Table of surface energy, density of states near the Fermi level and mean nearest-neighbour distance: films that contain tungsten

For this sheet I ran PBE calculations in SIESTA on 10 films that contain tungsten. The table gives the resulting surface energy, density of states near the Fermi level and mean nearest-neighbour distance.

| crystal | crystal structure | film | surface energy (J/m²) | DOS within 0.2 eV of the Fermi level (states/eV per atom) | mean nearest-neighbour distance (Å) |
|---|---|---|---|---|---|
| WP(110) | I4_1md | 3.4 Å | 2.00 | 1.0 | 2.4105 |
| W2Mo(001) | I4/mmm | 18.9 Å | 4.25 | 0.8 | 2.7125 |
| W3Mo2(100) | C2/m | 10.6 Å | 3.59 | 0.7 | 2.6825 |
| TaW2(001) | Fmmm | 6.7 Å | 3.50 | 1.0 | 2.7656 |
| Ni4W(001) | I4/m | 5.3 Å | 3.12 | 1.1 | 2.4663 |
| NbWO4(100) | Cmmm | 14.1 Å | 1.33 | 0.5 | 1.9810 |
| TaWMo(100) | Fmm2 | 7.9 Å | 3.66 | 1.0 | 2.6293 |
| WMoN(110) | I4_1md | 6.0 Å | 2.82 | 0.8 | 2.0155 |
| IrWO4(100) | P-42_1m | 6.9 Å | 1.16 | 0.4 | 1.9091 |
| WMo(010) | Cmmm | 13.5 Å | 3.19 | 0.7 | 2.7002 |

In most cases, the crystal with the larger mean nearest-neighbour distance also has the higher surface energy. I note an exception in TaW2(001) and TaWMo(100): TaW2(001) has the larger mean nearest-neighbour distance (2.7656 Å, against 2.6293 Å for TaWMo(100)), while its surface energy of 3.50 J/m² is lower than the 3.66 J/m² of TaWMo(100). In this table TaW2(001) has the largest mean nearest-neighbour distance, 2.7656 Å, and IrWO4(100) the smallest, 1.9091 Å.